### Table of effective hole mass, band gap and volume per atom across crystals of four elements

Using r2SCAN in VASP, we computed the effective hole mass, band gap and volume per atom of 14 crystals of four elements. The table summarizes what came out.

<table>
<tr><th>crystal</th><th>hole mass (mₑ)</th><th>band gap (eV)</th><th>volume per atom (Å³)</th></tr>
<tr><td>GaIn3Te2Se2 (C2)</td><td>0.4</td><td>0.5</td><td>30.62</td></tr>
<tr><td>SnPb5Se3S3 (Cm)</td><td>0.2</td><td>0.5</td><td>27.83</td></tr>
<tr><td>Ga4SbAsP2 (I-42m)</td><td>0.2</td><td>1.0</td><td>22.81</td></tr>
<tr><td>LiAuH2S2 (Pm)</td><td>0.5</td><td>1.1</td><td>16.39</td></tr>
<tr><td>TaBi2AsO8 (P2/c)</td><td>1.0</td><td>3.8</td><td>15.02</td></tr>
<tr><td>TaBi2PO8 (P2/c)</td><td>1.2</td><td>4.3</td><td>14.36</td></tr>
<tr><td>Si5Ge2SnC4 (R3)</td><td>0.4</td><td>0.8</td><td>14.35</td></tr>
<tr><td>Sc3In4BN8 (P3m1)</td><td>0.5</td><td>0.7</td><td>14.14</td></tr>
<tr><td>La2ScFeO6 (R-3)</td><td>1.1</td><td>1.5</td><td>12.74</td></tr>
<tr><td>ZrHf2TiO8 (C2/m)</td><td>2.1</td><td>2.9</td><td>12.01</td></tr>
<tr><td>AlInBN3 (P3m1)</td><td>0.6</td><td>1.4</td><td>10.55</td></tr>
<tr><td>AlInB2N4 (Pm)</td><td>0.6</td><td>1.3</td><td>10.26</td></tr>
<tr><td>TiCd2SiO6 (Fm-3m)</td><td>1.4</td><td>1.1</td><td>10.20</td></tr>
<tr><td>Si2GeSnO8 (Immm)</td><td>1.3</td><td>3.3</td><td>9.23</td></tr>
</table>

The mean band gap is 2.8 eV among the 6 crystals that contain oxygen and 0.9 eV among those that do not. The table shows a positive tendency between effective hole mass and band gap. A larger effective hole mass mostly comes with a larger band gap. TiCd2SiO6 and TaBi2AsO8 go against this tendency. The effective hole mass of TiCd2SiO6 (1.4 mₑ) is larger than that of TaBi2AsO8 (1.0 mₑ), yet its band gap (1.1 eV) is smaller than the band gap of TaBi2AsO8 (3.8 eV). ZrHf2TiO8 and TaBi2PO8 form a further exception. ZrHf2TiO8 has 2.1 mₑ for its effective hole mass and TaBi2PO8 has 1.2 mₑ, so the effective hole mass of ZrHf2TiO8 is larger. Even so, ZrHf2TiO8 has a band gap of 2.9 eV, which is smaller than the 4.3 eV of TaBi2PO8.